Computed elastic constant C33, bulk modulus and maximum zone-centre phonon frequency without LO shift across crystals of space group P6_3/m

The table lists elastic constant C33, bulk modulus and maximum zone-centre phonon frequency without LO shift for 6 crystals of space group P6_3/m, all calculated with PBEsol in VASP 6.6.1.

```
crystal  C33 (GPa)  bulk modulus (GPa)  max. phonon at Γ, no LO shift (cm⁻¹)
LaI3          42.7               25.00                                 121.6
LaBr3         58.6               31.57                                 156.3
LaCl3         73.8               36.32                                 251.7
Sn3N4        257.0              113.87                                 757.9
Ge3N4        410.1              187.84                                 890.3
Si3N4        533.4              242.99                                1041.5
```

Range of maximum zone-centre phonon frequency without LO shift: from 121.6 cm⁻¹ for LaI3 up to 1041.5 cm⁻¹ for Si3N4. Ranking the crystals by elastic constant C33 gives precisely the ranking by maximum zone-centre phonon frequency without LO shift, with no crystal out of place.